A table of band gap and formation energy for crystals of space group Ama2 that contain sulfur

For this table we took 18 crystals of space group Ama2 that contain sulfur and ran r2SCAN calculations in VASP to get their band gap and formation energy.

| crystal | band gap (eV) | formation energy (eV/atom) |
|---|---|---|
| Ag2HgSnS4 | 0.000 | -0.3021 |
| LiHS | 3.974 | -0.8927 |
| GaCuS2 | 0.000 | -0.6706 |
| Cu2HgGeS4 | 0.000 | -0.2824 |
| ZnCu2PbS4 | 0.000 | -0.4293 |
| Cu2ZnSnS4 | 0.000 | -0.4914 |
| CuAg2AsS4 | 0.000 | -0.0984 |
| ZnIn2S4 | 1.800 | -0.8058 |
| Ga4TeSeS2 | 0.360 | -0.4276 |
| CuAgHgGeS4 | 0.000 | -0.2288 |
| Ga2CdS4 | 1.419 | -0.7918 |
| CdCu2GeS4 | 0.000 | -0.4151 |
| GaInCdS4 | 1.683 | -0.7953 |
| Mg2AlAgS4 | 1.969 | -1.2577 |
| GaCuHg2S4 | 0.000 | -0.4404 |
| CdAg2SnSe2S2 | 0.000 | -0.3330 |
| MgAg2SnS4 | 0.768 | -0.6574 |
| ZnAg2SnS4 | 0.458 | -0.4714 |

Of all the crystals, CuAg2AsS4 had the highest formation energy, -0.0984 eV/atom, and Mg2AlAgS4 had the lowest formation energy, -1.2577 eV/atom. When we lined up formation energy against band gap, the crystals with a higher formation energy mostly had a smaller band gap, though not in every case. Ga4TeSeS2 and GaCuS2 were among the cases that broke the trend. With -0.4276 eV/atom, Ga4TeSeS2 had a formation energy that was higher than the -0.6706 eV/atom of GaCuS2, and still its band gap of 0.360 eV was larger than the 0.000 eV of GaCuS2. When we split the table, the 4 crystals that contain mercury averaged a formation energy of -0.3134 eV/atom and the rest one of -0.6098 eV/atom.